**Calculated band gap and mean nearest-neighbour distance for crystals that contain calcium**

The band gap and mean nearest-neighbour distance shown here were obtained from AM05 calculations in Quantum ESPRESSO for 10 crystals that contain calcium. No calculation was needed for the mean atomic mass, as it was obtained from the formula of each crystal.

```
crystal           structure  band gap (eV)  mean atomic mass (u)  mean nearest-neighbour distance (Å)
CsCaBr3    cubic perovskite           4.48                    83                                3.093
CaCN2                  R-3m           3.64                    20                                1.543
Ca2AuBrO2              R-3m           2.89                    65                                2.274
CaMgAsI                Pmm2           1.11                    67                                2.737
CaC2                 I4/mmm           1.08                    21                                1.693
CaCu2S2              I4/mmm           0.92                    46                                2.489
CaIn2Si2               P4mm           0.00                    65                                2.782
CaB6                  Pm-3m           0.00                    15                                1.857
Ca3GeO                Pm-3m           0.00                    42                                2.536
Ca6SiGeO2            P4/mmm           0.00                    37                                2.532
```

I found that a higher mean atomic mass usually went together with a larger mean nearest-neighbour distance. Ca2AuBrO2 and Ca3GeO went against this. With 65 u, Ca2AuBrO2 had a higher mean atomic mass than Ca3GeO, which had 42 u. Even so, the mean nearest-neighbour distance of Ca2AuBrO2, 2.274 Å, was smaller than that of Ca3GeO, 2.536 Å. CsCaBr3 had the largest mean nearest-neighbour distance of all the crystals, 3.093 Å, whereas the mean nearest-neighbour distance of CaCN2 was the smallest, 1.543 Å.